For 9 point defects in crystals that contain boron, the distance to the site's neighbours and change in volume per atom were calculated with PBEsol using VASP, and the results are collected in the table below.

```
crystal   crystal structure                                                              defect  mean distance to neighbours (Å)  change in volume (%)
Ni2B                 I4/mcm                                                              25% Co                             2.44                 -0.55
B3Sb2P                 P3m1  Te-doped, +1% biaxial strain in the (0001) plane, cell of 24 atoms                             2.26                 -0.42
Mn2AlB2                Cmmm                                                              25% Mo                             2.22                  7.38
B6P5N                    Cm                                          Hg-doped, cell of 48 atoms                             2.19                  3.52
GaB4P5                   Cm                                          Be-doped, cell of 30 atoms                             2.07                  1.15
TaFeB                 P-62m                                           C-doped, cell of 27 atoms                             2.06                 -0.40
YNi4B                P6/mmm                                                             16.7% C                             1.97                 -0.26
In5BP2N4               P3m1                                          Ge-doped, cell of 36 atoms                             1.93                 -1.17
BC2N                   Pmm2                                          Al-doped, cell of 32 atoms                             1.79                  4.81
```

Of the crystals in the table, Mn2AlB2 with 25% Mo has the largest change in volume per atom (7.38 %) and Ge-doped In5BP2N4 the smallest (-1.17 %). No clear connection between the distance to the site's neighbours and the change in volume per atom can be discerned in these data.